Here are 12 crystals of the Cu3Au type that contain zinc with their mean nearest-neighbour distance and density, all calculated with SevenNet-l3i5 in SevenNet 0.13.0.

```
crystal  mean nearest-neighbour distance (Å)  density (g/cm³)
ZnPt3                                   2.78             17.7
ZnAu3                                   2.90             15.8
ZnAg3                                   2.90              9.4
ZnNi3                                   2.52              8.8
ZnCu3                                   2.59              8.6
Zn3Mo                                   2.75              8.2
ZnCd3                                   3.09              8.0
NbZn3                                   2.79              7.8
MnZn3                                   2.70              7.4
VZn3                                    2.71              7.3
TiZn3                                   2.78              6.7
ZnAl3                                   2.84              3.7
```

Here the density and the mean nearest-neighbour distance seem unrelated, at least in any way the table makes clear. Compare ZnPt3 and NbZn3. Their mean nearest-neighbour distance is nearly equal, 2.78 Å against 2.79 Å, yet the density is 17.7 g/cm³ for the one and 7.8 g/cm³ for the other.